For this exercise we calculated the density of states near the Fermi level, surface energy and work function of 11 films with (001) faces that contain aluminium with PBEsol, using VASP 6.6.1, and collected the results in the table.

```
crystal        crystal structure    film  DOS within 0.2 eV of the Fermi level (states/eV per atom)  surface energy (J/m²)  work function (eV)
AlCo(001)                  P2_13   9.1 Å                                                       1.17                   2.40               4.584
TiAlW(001)                  Fmm2  14.0 Å                                                       1.11                   2.33               4.527
Al4Ni3(001)                 C2/m  12.4 Å                                                       0.52                   2.32               4.792
Al2Cu3(001)                 C2/m  10.3 Å                                                       0.32                   1.54               4.489
Al9Pt2(001)               P2_1/c  13.2 Å                                                       0.31                   1.47               4.416
Al2Cu(001)                  Immm   4.1 Å                                                       0.39                   1.20               4.450
NbAl12(001)                 Im-3  11.4 Å                                                       0.43                   1.19               4.169
Zn2Al3(001)                 C2/m   6.0 Å                                                       0.42                   1.07               4.260
Al3Cu2(001)                 Immm  20.8 Å                                                       0.31                   1.00               4.210
Al2GaAs3(001)               Immm  22.4 Å                                                       0.46                   0.86               4.712
Li9Al4(001)                 C2/m  15.5 Å                                                       0.27                   0.76               2.924
```

Compare the work function with the density of states near the Fermi level: where one is larger, the other is usually higher too. Al2Cu3(001) and NbAl12(001) go against this. The work function is larger for Al2Cu3(001) (4.489 eV) than for NbAl12(001) (4.169 eV), whereas the density of states near the Fermi level of Al2Cu3(001), 0.32 states/eV per atom, is lower than that of NbAl12(001), 0.43 states/eV per atom.